Computed band gaps of crystals of space group Pm that contain sulfur

The table below lists band gaps for 8 crystals of space group Pm that contain sulfur. These are calculated values, obtained with HSE06@PBE using GPAW. Before these calculations, the structures had been relaxed with a different method, PBE+D3(BJ). The mean atomic mass column comes from the chemical formula alone, not from the calculations.

| crystal | mean atomic mass (u) | band gap (eV) |
|---|---|---|
| Al2Ga2In4Se5S3 | 71.48 | 1.6 |
| Bi3SbTe3S3 | 122.77 | 0.5 |
| HfPtSe2S2 | 99.27 | 0.9 |
| Sb8Se5S7 | 79.67 | 1.4 |
| Al8Te3Se3S2 | 56.23 | 1.6 |
| Bi2Sb2TeSe4S | 113.70 | 0.5 |
| Ga4In4Se5S3 | 76.83 | 1.3 |
| In8Te2Se3S3 | 94.18 | 1.1 |

On the whole, the band gap goes down as the mean atomic mass goes up: where the mean atomic mass is higher, the band gap is usually smaller. Sb8Se5S7 goes against this. Its mean atomic mass is higher than that of Ga4In4Se5S3 (79.67 u against 76.83 u), yet its band gap is larger (1.4 eV against 1.3 eV). The 3 crystals that contain antimony have a mean band gap of 0.8 eV, while the rest average 1.3 eV.